For 7 crystals of space group P4/mmm, elastic constant C12, shear modulus and formation energy were calculated with PBEsol using VASP 6.6.1. The results are given below.

| crystal | C12 (GPa) | shear modulus (GPa) | formation energy (eV/atom) |
|---|---|---|---|
| Al2SbP | 93.8 | 22.0 | −0.009 |
| Zn2AsH | 83.1 | 26.7 | 0.148 |
| MgCu3O4 | 125.4 | 58.1 | −1.081 |
| CaZrSeO2 | 81.4 | 58.7 | −2.554 |
| ZrTaSi2 | 170.3 | 59.1 | −0.398 |
| RbScHf2O6 | 85.7 | 81.1 | −3.104 |
| CsKNb2O6 | 129.8 | 117.7 | −2.516 |

The formation energy ranges from −3.104 eV/atom for RbScHf2O6 to 0.148 eV/atom for Zn2AsH. Crystals with a higher shear modulus tend to have a lower formation energy. The tendency does not hold for Zn2AsH compared with Al2SbP. With shear modulus values of 26.7 GPa and 22.0 GPa, their formation energies are 0.148 eV/atom and −0.009 eV/atom, so the formation energy of Zn2AsH is higher. CaZrSeO2 and ZrTaSi2 are nearly matched in shear modulus, at 58.7 GPa and 59.1 GPa. Their formation energy values, −2.554 eV/atom and −0.398 eV/atom, are not.